## Results for crystals of space group R3m: maximum zone-centre phonon frequency without LO shift, minimum optical phonon frequency, effective electron mass and minimum direct gap

In the table, calculated values of the maximum zone-centre phonon frequency without LO shift, minimum optical phonon frequency, effective electron mass and minimum direct gap are given for 6 crystals of space group R3m. The calculations were performed with Quantum ESPRESSO at the PBE level.

| crystal | max. phonon at Γ, no LO shift (cm⁻¹) | min. optical phonon at Γ (cm⁻¹) | electron mass (mₑ) | minimum direct gap (eV) |
|---|---|---|---|---|
| GaAlN2 | 692.00 | 177 | 0.216 | 2.539 |
| KNbO3 | 585.17 | 172 | 0.907 | 3.356 |
| Al2GaB2N5 | 1133.64 | 112 | 0.416 | 3.390 |
| BaSrSO | 299.28 | 75 | 0.495 | 2.536 |
| CuSbSO | 302.83 | 62 | 0.582 | 1.373 |
| Tl3AsSe3 | 231.63 | 16 | 0.355 | 0.846 |

The largest minimum direct gap in the table is found for Al2GaB2N5 (3.390 eV), and the smallest for Tl3AsSe3 (0.846 eV). A higher maximum zone-centre phonon frequency without LO shift is, in most cases, accompanied by a larger minimum direct gap.

GaAlN2 goes against this: its maximum zone-centre phonon frequency without LO shift is higher than that of KNbO3 (692.00 cm⁻¹ against 585.17 cm⁻¹), yet its minimum direct gap is smaller (2.539 eV against 3.356 eV). Although BaSrSO and CuSbSO have almost equal maximum zone-centre phonon frequencies without LO shift (299.28 cm⁻¹ and 302.83 cm⁻¹), a clear difference in the minimum direct gap is found, with 2.536 eV against 1.373 eV. It should be kept in mind that the synthesis of all these crystals is not demonstrated by such calculations, and some are known only on paper.